Here we give the density of states near the Fermi level and degree of spin polarisation near the Fermi level of 17 crystals of three elements. The values come from PBE calculations in GPAW 26.7.0. Before these calculations, all structures had been relaxed with PBEsol. Note one point about the mean atomic mass. It is taken from the formula, not calculated.

| crystal | structure | mean atomic mass (u) | DOS within 0.2 eV of the Fermi level (states/eV per atom) | degree of spin polarisation (%) |
|---|---|---|---|---|
| CoIrRu | I4mm | 117 | 1.2 | 0.6 |
| TaCrN2 | P4/mmm | 65 | 0.4 | 1.3 |
| NaRu3Si2 | P6/mmm | 64 | 1.0 | 8.4 |
| Co4WMo | F-43m | 86 | 1.7 | 13.9 |
| Al3CoPt4 | P3m1 | 115 | 0.6 | 24.2 |
| MnFePb4 | I422 | 157 | 0.7 | 29.6 |
| AlCoCu2 | P3m1 | 53 | 0.7 | 38.2 |
| GaFe2Ru | Heusler | 71 | 1.0 | 39.5 |
| Fe6CoPt | Amm2 | 74 | 0.6 | 40.3 |
| Fe2RuPb | Heusler | 105 | 1.2 | 49.8 |
| NiAsO3 | R-3c | 36 | 0.4 | 54.6 |
| MnGaPt | half-Heusler | 107 | 1.0 | 56.2 |
| Fe2CoPd | P4/mmm | 69 | 0.7 | 59.4 |
| Mn2PBr | P3m1 | 55 | 0.6 | 63.6 |
| Co2NiPt | Cmmm | 93 | 1.1 | 67.8 |
| Co6NiPd | Pm | 65 | 1.1 | 73.7 |
| CrCoBr4 | Cmmm | 72 | 0.7 | 99.9 |

Of all crystals here, CrCoBr4 has the highest degree of spin polarisation near the Fermi level. Its value is 99.9 %. The lowest degree of spin polarisation near the Fermi level belongs to CoIrRu, with 0.6 %. In this table, the mean atomic mass and the degree of spin polarisation near the Fermi level show no clear relation.